### Minimum optical phonon frequency, Poisson's ratio and longitudinal speed of sound of crystals of space group Amm2: calculated values

The minimum optical phonon frequency, Poisson's ratio and longitudinal speed of sound of 15 crystals of space group Amm2 are given below. These values come from calculations with PET-MAD-S 1.6 in UPET 0.3.1.

```
crystal     min. optical phonon at Γ (cm⁻¹)  Poisson's ratio  longitudinal speed of sound (km/s)
Nb3V2CN4                              107.9            0.193                               8.564
TiTaAl4                               167.2            0.215                               6.140
AlB3SbP3                               77.5            0.231                               7.690
PtRu2W                                101.2            0.260                               5.452
Hf3Ti2NbN6                             92.9            0.266                               6.283
TaWMoN3                                93.8            0.291                               5.895
AlIn3SbP3                              45.7            0.296                               4.636
IrWO5                                  71.5            0.317                               6.249
VTlF8                                  37.9            0.322                               3.876
IrMoO5                                 69.9            0.322                               6.842
NbAlRu                                 40.5            0.326                               5.945
MgRu6As2P2                             95.7            0.328                               5.835
ZrPN3                                  47.1            0.329                               8.495
VInPb2O6                               50.1            0.346                               3.751
In3BiAs3P                              29.2            0.442                               3.259
```

Of all the crystals, TiTaAl4 has the highest minimum optical phonon frequency, with 167.2 cm⁻¹. At the other end stands In3BiAs3P, with 29.2 cm⁻¹. A tendency appears when we sort by the minimum optical phonon frequency. As the minimum optical phonon frequency becomes higher, the Poisson's ratio mostly becomes lower. MgRu6As2P2 and AlIn3SbP3 run against this tendency. Although MgRu6As2P2 has the higher minimum optical phonon frequency (95.7 cm⁻¹, compared with 45.7 cm⁻¹ for AlIn3SbP3), its Poisson's ratio of 0.328 is higher than the 0.296 of AlIn3SbP3. Some crystals here contain indium, namely 3 of them. Their minimum optical phonon frequency averages 41.7 cm⁻¹. The rest average 83.6 cm⁻¹.